### A comparison of minimum direct gap and effective hole mass among crystals of space group C2

This screening covered 6 crystals of space group C2. Their minimum direct gap and effective hole mass were computed with mBJ in VASP 6.6.1 and are collected in the table. The structures were not relaxed with the method used for these calculations. They come from an earlier relaxation with PBE. Keep in mind that the mean atomic mass is taken from the formula and is not an output of the calculations.

```json
[
  {"crystal": "In2CdTe2Se2", "mean atomic mass (u)": 107.88, "minimum direct gap (eV)": 1.497, "hole mass (mₑ)": 0.3},
  {"crystal": "Si2SnS6", "mean atomic mass (u)": 40.80, "minimum direct gap (eV)": 2.269, "hole mass (mₑ)": 1.8},
  {"crystal": "GePb2O6", "mean atomic mass (u)": 64.78, "minimum direct gap (eV)": 1.411, "hole mass (mₑ)": 2.6},
  {"crystal": "Si3GeO8", "mean atomic mass (u)": 23.74, "minimum direct gap (eV)": 7.229, "hole mass (mₑ)": 3.3},
  {"crystal": "Na2AlInSi4O12", "mean atomic mass (u)": 24.61, "minimum direct gap (eV)": 6.466, "hole mass (mₑ)": 3.4},
  {"crystal": "Si4GeSnO12", "mean atomic mass (u)": 27.54, "minimum direct gap (eV)": 5.774, "hole mass (mₑ)": 4.3}
]
```

Where the effective hole mass is larger, the mean atomic mass is usually lower. Si4GeSnO12 goes against the trend when set beside Si3GeO8. Its effective hole mass is larger, 4.3 mₑ against 3.3 mₑ, while its mean atomic mass is higher, 27.54 u against 23.74 u.